The following table contains the band gap, mean nearest-neighbour distance and density of 15 crystals of space group P1. None of the values are measured. They were obtained from calculations with r2SCAN+D3(BJ) in the unnamed plane-wave code. Unlike the other columns, the mean atomic mass is not calculated but is fixed by the chemical formula.

```
crystal        band gap (eV)  mean nearest-neighbour distance (Å)  mean atomic mass (u)  density (g/cm³)
AlGaB10As2N10           0.00                               1.5303                 20.61             2.77
GaB5AsN5                0.00                               1.5315                 22.39             3.03
Y5In3O12                3.83                               2.1753                 49.05             6.17
GaAg2BSe3S              1.66                               2.1764                 70.66             5.69
GeSnSeS3                2.27                               2.2750                 61.08             3.85
ZnGa2CdCu2S6            0.88                               2.2902                 53.06             4.52
AsTeS2                  1.11                               2.3051                 66.66             3.77
BeCu2GeTeSe3            0.41                               2.3185                 71.66             5.63
BeCu2GeTe3Se            0.18                               2.3797                 83.81             5.86
Al3InSe4                1.67                               2.4568                 63.96             4.02
TaMo4Se10               0.00                               2.5279                 90.30             7.29
Ti3Te4S2                0.00                               2.5689                 79.79             5.26
ZrSeS                   0.86                               2.6017                 67.42             4.62
Zr4Se5S3                0.73                               2.6286                 71.33             5.40
Al3GaTe10               0.94                               2.6595                101.90             5.22
```

The band gap does not follow the mean atomic mass in any evident way here.